Calculated density, mean nearest-neighbour distance and formation energy are given for 16 crystals that contain osmium. The calculations were done with SevenNet-0 in SevenNet.

| crystal | structure | density (g/cm³) | mean nearest-neighbour distance (Å) | formation energy (eV/atom) |
|---|---|---|---|---|
| Li2NbOsO6 | R3 | 6.1 | 1.979 | -1.924 |
| Sr3ZrOsO7 | I4mm | 6.2 | 2.173 | -2.516 |
| CaOsSO2 | P4/mmm | 6.5 | 2.211 | -1.353 |
| CaOsTeO2 | P4/mmm | 7.1 | 2.339 | -0.900 |
| TaOsSb2O8 | I-4 | 7.8 | 1.964 | -1.514 |
| Sc2Os2O7 | Fd-3m | 7.8 | 2.038 | -2.039 |
| LiOsO3 | R-3c | 7.9 | 1.946 | -1.338 |
| Os2As2O7 | Fd-3m | 8.2 | 2.039 | -0.823 |
| Os2Sb2O7 | Fd-3m | 9.1 | 2.067 | -1.046 |
| In2Os2O7 | Fd-3m | 9.1 | 2.051 | -1.195 |
| ScVMnOs | F-43m | 9.6 | 2.678 | -0.188 |
| ZrVMnOs | F-43m | 10.5 | 2.711 | -0.192 |
| OsSb2 | Pnnm | 10.8 | 2.659 | -0.034 |
| Nb3Os | Pm-3n | 11.2 | 2.667 | -0.258 |
| YOs2 | P6_3/mmc | 14.3 | 2.788 | -0.323 |
| OsRe2B2 | P4/mbm | 17.3 | 2.148 | -0.046 |

Of all entries, the density of OsRe2B2 is highest (17.3 g/cm³). That of Li2NbOsO6 is lowest (6.1 g/cm³). On the whole, the density is higher in crystals whose formation energy is higher. The trend is not without exceptions. One exception is CaOsTeO2 compared with LiOsO3: CaOsTeO2 has the higher formation energy of the two (-0.900 eV/atom against -1.338 eV/atom), yet its density is lower (7.1 g/cm³ against 7.9 g/cm³). If only the 10 crystals that contain oxygen are taken, the mean density is 7.6 g/cm³. For the others, the mean is 12.3 g/cm³.